## Crystals that contain hafnium: volume per atom, bulk modulus and shear modulus

Calculated with SevenNet-0 in SevenNet 0.13.0: volume per atom, bulk modulus and shear modulus for 13 crystals that contain hafnium.

<table>
<tr><th>crystal</th><th>volume per atom (Å³)</th><th>bulk modulus (GPa)</th><th>shear modulus (GPa)</th></tr>
<tr><td>HfZn3AlGa2 (C2/m)</td><td>18.344</td><td>77.47</td><td>29.81</td></tr>
<tr><td>HfTaSi2Ge2 (C2)</td><td>16.235</td><td>146.52</td><td>53.66</td></tr>
<tr><td>HfV3Si4Ge4 (C222)</td><td>14.617</td><td>149.32</td><td>45.19</td></tr>
<tr><td>BaSrHfSnO6 (P4/nmm)</td><td>14.409</td><td>150.69</td><td>89.69</td></tr>
<tr><td>HfWN (P3m1)</td><td>13.663</td><td>252.56</td><td>75.88</td></tr>
<tr><td>HfZn4SiO8 (I-4)</td><td>12.962</td><td>112.60</td><td>28.44</td></tr>
<tr><td>Zr2HfCN2 (P-3m1)</td><td>12.390</td><td>244.98</td><td>110.70</td></tr>
<tr><td>ZrHf2CN2 (Imm2)</td><td>12.203</td><td>241.51</td><td>113.80</td></tr>
<tr><td>Hf2TiVO8 (P2/m)</td><td>11.629</td><td>217.72</td><td>85.57</td></tr>
<tr><td>HfO2 (Pca2_1)</td><td>11.237</td><td>200.59</td><td>101.18</td></tr>
<tr><td>HfTi2C3 (P-3m1)</td><td>11.060</td><td>253.27</td><td>141.06</td></tr>
<tr><td>Hf3NbO8 (Cmmm)</td><td>10.864</td><td>229.01</td><td>97.52</td></tr>
<tr><td>HfTa3O8 (P4/mmm)</td><td>10.632</td><td>251.01</td><td>74.62</td></tr>
</table>

On the whole, shear modulus follows bulk modulus: the higher the bulk modulus, the higher the shear modulus, with exceptions. Compare HfTa3O8 and HfO2. HfTa3O8 has a higher bulk modulus (251.01 GPa vs 200.59 GPa), but its shear modulus is lower: 74.62 GPa vs 101.18 GPa.